Table of ionisation energy, electron affinity and band gap for films with (110) faces

Below, 9 films with (110) faces are listed together with their ionisation energy, electron affinity and band gap. All values were obtained from calculations with HSE06 in VASP. Before the present calculations, all structures had been relaxed using PBEsol.

| crystal | crystal structure | film | ionisation energy (eV) | electron affinity (eV) | band gap (eV) |
|---|---|---|---|---|---|
| MgGeAs2(110) | I-42d | 10.6 Å | 5.644 | 4.1 | 1.5 |
| ZrNF(110) | half-Heusler | 3.6 Å | 6.449 | 1.7 | 4.8 |
| GaCuSe2(110) | I-42d | 4.0 Å | 6.205 | 3.4 | 2.8 |
| CdSe(110) | zinc blende | 12.9 Å | 6.245 | 4.1 | 2.1 |
| CdO(110) | zinc blende | 9.0 Å | 6.547 | 4.9 | 1.6 |
| SrF2(110) | fluorite | 14.3 Å | 8.034 | 0.9 | 7.1 |
| BeSe(110) | zinc blende | 7.3 Å | 6.637 | 3.2 | 3.5 |
| AgCl(110) | – | 10 Å, Ag at the surface | 6.407 | 4.0 | 2.4 |
| Mg5Zn5Te6Se4(110) | – | 11 Å, Se at the surface | 6.056 | 3.4 | 2.6 |

- A larger band gap is in general accompanied by a smaller electron affinity.
- An exception is formed by CdO(110) and MgGeAs2(110): CdO(110) has the larger band gap (1.6 eV against 1.5 eV), yet its electron affinity is larger (4.9 eV against 4.1 eV).
- The band gap ranges from 1.5 eV for MgGeAs2(110) to 7.1 eV for SrF2(110).